Calculated values only: mean nearest-neighbour distance, band gap and density of 12 crystals of space group R-3, obtained with ABINIT at the PBE level.

```
crystal   mean nearest-neighbour distance (Å)  band gap (eV)  density (g/cm³)
Si                                     2.3674           0.00             2.56
KBiO3                                  2.2541           1.16             5.46
KSbO3                                  2.1461           2.65             4.30
ZnSnO3                                 2.0536           1.33             6.50
La2WO6                                 2.0289           3.02             4.96
La2MoO6                                2.0234           2.41             4.21
LiSbO3                                 2.0181           2.85             4.93
Y2AlGaO6                               1.9810           4.79             5.68
Li6TeO6                                1.9247           3.07             3.31
Li6WO6                                 1.9192           3.38             4.11
LiAsO3                                 1.8812           3.47             4.32
MgCdC2O6                               1.4807           3.58             3.98
```

Of all entries, Y2AlGaO6 has the largest band gap (4.79 eV) and Si the smallest (0.00 eV). Sorting by mean nearest-neighbour distance puts the crystals roughly, but not strictly, in order of falling band gap. Not every pair fits. Y2AlGaO6 has 1.9810 Å for the mean nearest-neighbour distance and Li6WO6 has 1.9192 Å, but the band gap of Y2AlGaO6 (4.79 eV) is larger than that of Li6WO6 (3.38 eV).